Listed below are 11 films that contain phosphorus and their band gap and electron affinity, each computed in VASP 6.6.1 with HSEsol. All structures were relaxed beforehand with PBE, and these geometries were kept for the present calculations.

| crystal | crystal structure | film | band gap (eV) | electron affinity (eV) |
|---|---|---|---|---|
| Ge6P2N4O3(110) | – | 9 Å, P at the surface | 1.2 | 4.9 |
| AlP(110) | zinc blende | 9.7 Å | 1.7 | 4.6 |
| AlInSbP(11-20) | P3m1 | 6.5 Å | 1.4 | 4.2 |
| BP(10-10) | wurtzite | 8.3 Å | 1.4 | 4.2 |
| Al3As2P(11-20) | P3m1 | 8.0 Å | 1.9 | 4.1 |
| Al5As3P2(11-20) | R3m | 8.0 Å | 1.9 | 4.1 |
| Al2InP3(11-20) | P3m1 | 8.0 Å | 2.1 | 4.0 |
| Al2InP2N(11-20) | P3m1 | 7.5 Å | 1.9 | 3.9 |
| In2AsP(11-20) | R3m | 8.6 Å | 1.6 | 3.9 |
| Al2AsP(11-20) | P3m1 | 7.9 Å | 2.5 | 3.7 |
| AlIn2AsP2(11-20) | P3m1 | 4.2 Å | 2.6 | 3.4 |

- Of the crystals listed, AlIn2AsP2(11-20) has the largest band gap, 2.6 eV, and Ge6P2N4O3(110) has the smallest band gap, 1.2 eV.
- The band gaps roughly run against the electron affinities, with the smaller band gaps found mostly among the crystals of larger electron affinity.
- A counterexample is Al3As2P(11-20), whose electron affinity (4.1 eV) is larger than that of In2AsP(11-20) (3.9 eV) but whose band gap (1.9 eV) is larger than the value for In2AsP(11-20) (1.6 eV).
- A mean band gap of 2.0 eV is obtained for the 8 crystals that contain aluminium, compared with 1.4 eV for the others.